The following table gives the density of states near the Fermi level, volume per atom, density and band gap of 8 crystals that contain magnesium. Every value in it was calculated with LDA in Quantum ESPRESSO.

```
crystal,DOS within 0.2 eV of the Fermi level (states/eV per atom),volume per atom (Å³),density (g/cm³),band gap (eV)
MgNi3C (Pm-3m),0.8,10.419,6.77,0.00
MgPd (CsCl type),0.4,14.911,7.28,0.00
MgAg (R-3m),0.3,17.306,6.34,0.00
MgW2 (cubic Laves),1.0,17.326,12.52,0.00
Mg3P (Cu3Au type),0.4,17.955,2.40,0.00
MgGa5P4 (R3m),0.3,20.890,3.95,0.00
Mg3Sb (Cu3Au type),0.4,21.506,3.76,0.00
YMg4In (F-43m),0.6,23.167,3.60,0.00
```

Where the density is higher, the volume per atom is mostly smaller. I would point to MgW2 and MgNi3C as a case that goes against this. Although MgW2 has the higher density (12.52 g/cm³, compared with 6.77 g/cm³), its volume per atom (17.326 Å³) is larger than that of MgNi3C (10.419 Å³). Why is MgW2 the denser one despite its larger volume per atom? Its mean atomic mass of 130.7 u exceeds the 42.5 u of MgNi3C, and that outweighs the extra volume.